This table lists the density of states near the Fermi level, degree of spin polarisation near the Fermi level and maximum atomic spin moment of 14 crystals that contain nickel. We calculate all values with r2SCAN in VASP. We take the crystal structures from relaxations carried out with PBE.

```
crystal      structure  DOS within 0.2 eV of the Fermi level (states/eV per atom)  degree of spin polarisation (%)  max. spin moment of an atom (μB)
Ni3Pd       Cu3Au type                                                      1.315                             77.4                              0.86
Fe3Co2Ni         P-3m1                                                      1.137                             75.9                              3.06
MnNi6Pt         P4/mmm                                                      1.022                             69.1                              3.70
Fe2NiIr         P4/mmm                                                      0.847                             73.8                              3.37
FeNi4Cu2Pt        P4mm                                                      0.835                             53.8                              3.17
Ti4CoNiCu2        P4mm                                                      0.726                             13.5                              1.51
Fe3Ni2            Immm                                                      0.690                             63.1                              2.92
Fe3CoNi2        P4/mmm                                                      0.668                             62.4                              2.94
MnGaNiPt         F-43m                                                      0.629                             44.8                              3.93
NiCu3Pt2         P-3m1                                                      0.604                             44.4                              1.01
CoNi3B2           Fmm2                                                      0.579                             16.4                              1.34
MnNiBi2          P-3m1                                                      0.517                             29.5                              4.02
FeNi2O3          P-3m1                                                      0.493                            100.0                              3.75
ScNiAu2O4        P-3m1                                                      0.341                             81.0                              1.23
```

The density of states near the Fermi level varies without any clear dependence on the maximum atomic spin moment.